r2SCAN calculations performed in GPAW 26.7.0 provide the mean nearest-neighbour distance, band gap and electron affinity of the 10 films that contain boron collected here.

| crystal | crystal structure | film | mean nearest-neighbour distance (Å) | band gap (eV) | electron affinity (eV) |
|---|---|---|---|---|---|
| Ga2BAs3(11-20) | P3m1 | 7.7 Å | 2.240 | 1.0 | 4.21 |
| BSb(110) | zinc blende | 9.2 Å | 2.232 | 0.3 | 4.56 |
| TlBS3(010) | P2_1/c | 17.6 Å | 2.162 | 2.1 | 2.87 |
| GaB2As3(100) | Imm2 | 5.4 Å | 2.120 | 0.2 | 5.31 |
| Al2BAsP2(100) | I-4m2 | 3.6 Å | 2.107 | 1.9 | 3.45 |
| BAs(110) | zinc blende | 11.8 Å | 2.045 | 0.4 | 4.89 |
| B3AsP2(11-20) | P3m1 | 9.8 Å | 1.949 | 0.7 | 4.91 |
| BP(110) | zinc blende | 16.0 Å | 1.944 | 0.6 | 5.06 |
| B6P(0001) | R-3m | 7.9 Å | 1.725 | 1.5 | 4.24 |
| BN(110) | zinc blende | 6.4 Å | 1.506 | 2.8 | 3.95 |

Among these crystals, GaB2As3(100) has the largest electron affinity (5.31 eV) and TlBS3(010) the smallest electron affinity (2.87 eV). Band gap and electron affinity are negatively correlated in this set: crystals whose band gap is larger mostly have a smaller electron affinity. This does not apply to every pair. B3AsP2(11-20) has a larger band gap than BSb(110) (0.7 eV and 0.3 eV) and nevertheless a larger electron affinity (4.91 eV and 4.56 eV).